For 11 crystals that contain tin, minimum direct gaps as calculated with r2SCAN using VASP. Geometries come from a relaxation with LDA. Mean atomic mass comes from the formula alone.

| crystal | minimum direct gap (eV) | mean atomic mass (u) |
|---|---|---|
| Ba3Sn2 (P4_32_12) | 0.81 | 130 |
| Si4GeSn5 (Imm2) | 0.98 | 78 |
| ZrSnS4 (Imma) | 0.68 | 56 |
| Rb2SnCl6 (Fm-3m) | 2.89 | 56 |
| BaCaSn2O6 (P4/mmm) | 3.34 | 51 |
| SnO2 (fluorite) | 2.43 | 50 |
| K2SnCl6 (Fm-3m) | 2.81 | 46 |
| Ge2SnO6 (C222) | 3.38 | 40 |
| TiSnO4 (I-4m2) | 3.22 | 38 |
| SnSiO4 (Cmmm) | 3.18 | 35 |
| Si3SnO8 (Cmmm) | 4.54 | 28 |

The largest minimum direct gap belongs to Si3SnO8 at 4.54 eV, the smallest minimum direct gap to ZrSnS4 at 0.68 eV. Minimum direct gap tends to fall as mean atomic mass rises in this table. Rb2SnCl6 and SnO2 go against this. Rb2SnCl6 has the higher mean atomic mass (56 u against 50 u) but a larger minimum direct gap (2.89 eV against 2.43 eV). Likewise, BaCaSn2O6 has a higher mean atomic mass than K2SnCl6 (51 u against 46 u) but a larger minimum direct gap (3.34 eV against 2.81 eV). 6 crystals contain oxygen. Their mean minimum direct gap is 3.35 eV, that of the others 1.63 eV.